Computed density of states near the Fermi level and mean nearest-neighbour distance for a set of films that contain antimony

Each row of the table is one of 12 films that contain antimony, with its density of states near the Fermi level and mean nearest-neighbour distance as obtained from PBEsol calculations in the unnamed code.

| crystal | crystal structure | film | DOS within 0.2 eV of the Fermi level (states/eV per atom) | mean nearest-neighbour distance (Å) |
|---|---|---|---|---|
| YScSb(100) | P4/nmm | 6.4 Å | 1.45 | 3.010 |
| Ni3Sn2Sb2(001) | C2/m | 5.1 Å | 0.57 | 2.518 |
| Zr6ZnSb2(10-10) | P-62m | 6.6 Å | 1.56 | 2.796 |
| Ba3Mn6Sb2P4(101) | – | 11 Å, Sb at the surface | 0.68 | 2.464 |
| LuScSb(101) | – | 7 Å, Lu at the surface | 1.66 | 2.949 |
| TiCrSb2(10-10) | P-3m1 | 14.0 Å | 0.58 | 2.704 |
| Ba2SrPt3Sb3(10-10) | R32 | 9.1 Å | 0.55 | 2.777 |
| Hf2Ge2SbP(100) | – | 8 Å, P at the surface | 0.58 | 2.677 |
| Cu2Sn2Sb(0001) | – | 13 Å, Sb at the surface | 0.43 | 2.654 |
| Ti5Pb2Sb8(101) | – | 11 Å, Pb at the surface | 0.66 | 2.779 |
| ThSb(001) | rock salt | 18.9 Å | 0.79 | 3.105 |
| CuAuSnSb(10-10) | – | 7 Å, Sb at the surface | 0.42 | 2.615 |

Across most of the table, the crystals with a higher density of states near the Fermi level are also the ones with a larger mean nearest-neighbour distance. Ba2SrPt3Sb3(10-10) and Ba3Mn6Sb2P4(101) are one counterexample. The density of states near the Fermi level of Ba3Mn6Sb2P4(101) (0.68 states/eV per atom) is higher than that of Ba2SrPt3Sb3(10-10) (0.55 states/eV per atom), but the mean nearest-neighbour distance of Ba3Mn6Sb2P4(101) (2.464 Å) is smaller than that of Ba2SrPt3Sb3(10-10) (2.777 Å). Looking at the density of states near the Fermi level column, LuScSb(101) comes out on top with 1.66 states/eV per atom and CuAuSnSb(10-10) at the bottom with 0.42 states/eV per atom.